## Values of transverse speed of sound, minimum optical phonon frequency and isotopically pure lattice thermal conductivity at 300 K in crystals of three elements

The following table gives calculated transverse speed of sound, minimum optical phonon frequency and isotopically pure lattice thermal conductivity at 300 K for 10 crystals of three elements. The calculations used PET-OMAD-S as implemented in UPET 0.3.1.

| crystal | structure | transverse speed of sound (km/s) | min. optical phonon at Γ (cm⁻¹) | lattice thermal conductivity at 300 K, single isotopes (W/(m K)) |
|---|---|---|---|---|
| YTlSe2 | R-3m | 1.9 | 43.5 | 1.24 |
| BPSe4 | I-4 | 2.0 | 69.0 | 4.84 |
| Al5SbAs4 | Imm2 | 3.0 | 61.4 | 32.89 |
| SrMg2As2 | P-3m1 | 3.0 | 108.3 | 6.48 |
| Ga3In2N5 | R3m | 3.3 | 57.6 | 52.60 |
| MgCdO2 | Pmmn | 3.3 | 86.2 | 5.65 |
| KMgF3 | cubic perovskite | 3.8 | 139.4 | 5.72 |
| YPO4 | I4_1/amd | 3.9 | 109.9 | 15.29 |
| BPO4 | I-4 | 4.7 | 223.1 | 46.28 |
| Si7SnC8 | F-43m | 6.1 | 149.3 | 172.78 |

Of all entries, the highest isotopically pure lattice thermal conductivity at 300 K belongs to Si7SnC8 (172.78 W/(m K)) and the lowest isotopically pure lattice thermal conductivity at 300 K to YTlSe2 (1.24 W/(m K)). Crystals with a higher isotopically pure lattice thermal conductivity at 300 K generally have a higher transverse speed of sound as well. Take Al5SbAs4 and KMgF3. The isotopically pure lattice thermal conductivity at 300 K of Al5SbAs4 is higher, 32.89 W/(m K) against 5.72 W/(m K), but its transverse speed of sound, 3.0 km/s, is lower than that of KMgF3, 3.8 km/s.